### Computed work function, mean nearest-neighbour distance and band gap of selected films that contain indium

I calculated the work function, mean nearest-neighbour distance and band gap for 11 films that contain indium with r2SCAN, using the unnamed plane-wave code, and list the results below.

| crystal | crystal structure | film | work function (eV) | mean nearest-neighbour distance (Å) | band gap (eV) |
|---|---|---|---|---|---|
| MgIn3(100) | I4/mmm | 4.6 Å | 4.077 | 3.15 | 0.00 |
| In2Ag3(001) | – | 10 Å, In at the surface | 4.192 | 2.87 | 0.00 |
| CaGaIn(10-10) | – | 8 Å, In at the surface | 4.357 | 2.92 | 0.00 |
| In2Ni3Bi2(001) | C2/m | 10.5 Å | 3.903 | 2.58 | 0.00 |
| AlInPd16(001) | – | 8 Å, In at the surface | 4.979 | 2.69 | 0.00 |
| InP(001) | rock salt | 13.6 Å | 4.718 | 2.71 | 0.00 |
| InNi3(0001) | P6_3/mmc | 8.3 Å | 4.708 | 2.50 | 0.00 |
| LaInCu2(110) | Heusler | 4.8 Å | 2.671 | 2.70 | 0.00 |
| In3Ru(100) | P4_2/mnm | 14.0 Å | 4.048 | 2.67 | 0.00 |
| InAgSe2(100) | P4/nmm | 5.9 Å | 4.877 | 2.70 | 0.00 |
| InPt3(111) | Cu3Au type | 4.6 Å | 4.979 | 2.76 | 0.00 |

In this set, knowing the work function of a crystal tells little about its mean nearest-neighbour distance. MgIn3(100) has the largest mean nearest-neighbour distance in the table, at 3.15 Å, and InNi3(0001) the smallest, at 2.50 Å.